### Values of bulk modulus and mean nearest-neighbour distance in crystals with the antifluorite structure

Below are calculated bulk modulus and mean nearest-neighbour distance for 15 crystals with the antifluorite structure. The values come from PBE calculations run in CP2K 2026.2. The mean atomic mass is not a result of the calculations. It follows from the formula.

```
crystal,mean atomic mass (u),bulk modulus (GPa),mean nearest-neighbour distance (Å)
Mg2Sn,55.8,40.14,2.96
Hg2Pt,198.8,82.68,2.83
In2Pt,141.6,90.86,2.81
Mg2Si,25.6,54.77,2.75
Ga2Au,112.1,71.18,2.69
Al2Au,83.6,107.41,2.62
Ga2Pt,111.5,110.02,2.61
Zn2Pt,108.6,104.07,2.59
Al2Pt,83.0,129.96,2.57
Al2Ru,51.7,124.57,2.54
Ti2Ni,51.5,120.59,2.53
Al2Cu,39.2,94.29,2.51
Pd2Si,80.3,157.20,2.49
Pt2Si,139.4,210.07,2.49
Co2P,49.6,225.08,2.23
```

Mg2Sn has the largest mean nearest-neighbour distance in the table (2.96 Å), and Co2P has the smallest mean nearest-neighbour distance (2.23 Å). A larger mean nearest-neighbour distance mostly goes with a lower bulk modulus. The trend does not hold for Ga2Pt compared with Al2Cu. With a mean nearest-neighbour distance of 2.61 Å against 2.51 Å, Ga2Pt still has the higher bulk modulus, 110.02 GPa against 94.29 GPa. Al2Pt 2.57 Å, Ga2Pt 2.61 Å, In2Pt 2.81 Å: with one element moving down its group, the mean nearest-neighbour distance grows at every step. Al2Cu and Pt2Si have nearly the same mean nearest-neighbour distance (2.51 Å and 2.49 Å) but clearly different bulk moduli (94.29 GPa and 210.07 GPa).